# Point defects in crystals that contain gallium: change in volume per atom and distance to the site's neighbours

Below are 10 point defects in crystals that contain gallium. Their change in volume per atom and distance to the site's neighbours were calculated with PBEsol. The program was VASP.

```
crystal      crystal structure                      defect  change in volume (%)  mean distance to neighbours (Å)
MnGaCo2                Heusler  Pb-doped, cell of 32 atoms                   2.7                           2.5552
GaP                zinc blende                    12.5% Ge                   1.6                           2.3940
Ga2In4Sb3P3               Pmm2                      25% Cd                  −1.6                           2.7757
Al4Ga4SbAs7                 Pm  Sn-doped, cell of 32 atoms                   2.0                           2.6428
GaAlSb2                     Cm                    6.25% Si                  −1.7                           2.4334
Ga2InAs3                    R3  Zn-doped, cell of 24 atoms                  −2.4                           2.4274
Ga2InN3                   P3m1  Mg-doped, cell of 24 atoms                  −1.9                           2.0368
Al3Ga2InN6                  Cm   O-doped, cell of 36 atoms                   0.4                           2.0513
GaAlP2                   P-4m2  Zn-doped, cell of 32 atoms                  −0.2                           2.3468
GaInN2                      Cm                    11.1% Cd                   1.8                           2.2169
```

The distance to the site's neighbours ranges from 2.0368 Å for Mg-doped Ga2InN3 to 2.7757 Å for Ga2In4Sb3P3 with 25% Cd. The distance to the site's neighbours does not tell us much about the change in volume per atom here. Mg-doped Ga2InN3 and O-doped Al3Ga2InN6 have nearly the same distance to the site's neighbours: 2.0368 Å and 2.0513 Å. Their changes in volume per atom differ clearly: −1.9 % and 0.4 %.